# Calculated Fermi velocity, mean nearest-neighbour distance and density of crystals that contain cobalt

Set: 7 crystals that contain cobalt. Quantities: Fermi velocity, mean nearest-neighbour distance and density. Source: rVV10 calculations in the unnamed plane-wave code. The mean atomic mass was not computed in these runs. It is set by the composition.

| crystal | structure | mean Fermi velocity (×10⁵ m/s) | mean atomic mass (u) | mean nearest-neighbour distance (Å) | density (g/cm³) |
|---|---|---|---|---|---|
| CoCuAgSn | Pmmm | 3.4 | 87 | 2.6913 | 9.306 |
| ZnCoSe2 | P-4m2 | 2.5 | 71 | 2.4990 | 5.404 |
| Al2Co | CdI2 type | 4.7 | 38 | 2.4661 | 4.572 |
| Al2CoAg | P4/mmm | 6.7 | 55 | 2.5766 | 6.425 |
| CoCuSe2 | P-4m2 | 2.5 | 70 | 2.4189 | 5.924 |
| CoI2 | CdI2 type | 1.1 | 104 | 2.8034 | 5.650 |
| CoBN2 | P-6m2 | 5.6 | 24 | 1.6364 | 3.587 |

The mean nearest-neighbour distance spans from 1.6364 Å for CoBN2 to 2.8034 Å for CoI2. A higher mean atomic mass usually goes with a larger mean nearest-neighbour distance in this table. ZnCoSe2 goes against this. Its mean atomic mass is higher than that of Al2CoAg (71 u against 55 u). Yet its mean nearest-neighbour distance is smaller (2.4990 Å against 2.5766 Å).